Crystals of space group P-31m and their computed lattice parameter c, maximum zone-centre phonon frequency without LO shift and electronic permittivity

The values of lattice parameter c, maximum zone-centre phonon frequency without LO shift and electronic permittivity below were calculated, not measured. They cover 7 crystals of space group P-31m and were obtained with PBE in VASP.

\begin{tabular}{lrrr}
\hline
crystal & c (Å) & max. phonon at Γ, no LO shift (cm⁻¹) & electronic relative permittivity \\
\hline
Li2SnF6 & 4.6291 & 537.4 & 2.225 \\
Li2ZrF6 & 4.6979 & 557.6 & 2.323 \\
Li2HfF6 & 4.6683 & 573.2 & 2.264 \\
PbSb2O6 & 5.4708 & 621.0 & 4.441 \\
BaSb2O6 & 5.8728 & 622.7 & 3.463 \\
CaSb2O6 & 5.1143 & 629.1 & 3.587 \\
SrSb2O6 & 5.4636 & 629.3 & 3.459 \\
\hline
\end{tabular}

On the whole, the lattice parameter c follows the maximum zone-centre phonon frequency without LO shift upward. One exception involves CaSb2O6 and PbSb2O6. Of the two, CaSb2O6 has the higher maximum zone-centre phonon frequency without LO shift, 629.1 cm⁻¹ to 621.0 cm⁻¹. Its lattice parameter c, at 5.1143 Å, is smaller than the 5.4708 Å of PbSb2O6. Along CaSb2O6 629.1 cm⁻¹, SrSb2O6 629.3 cm⁻¹, BaSb2O6 622.7 cm⁻¹, only one element changes, going down its group. The maximum zone-centre phonon frequency without LO shift rises at some steps and falls at others. The highest maximum zone-centre phonon frequency without LO shift belongs to SrSb2O6. The lowest belongs to Li2SnF6.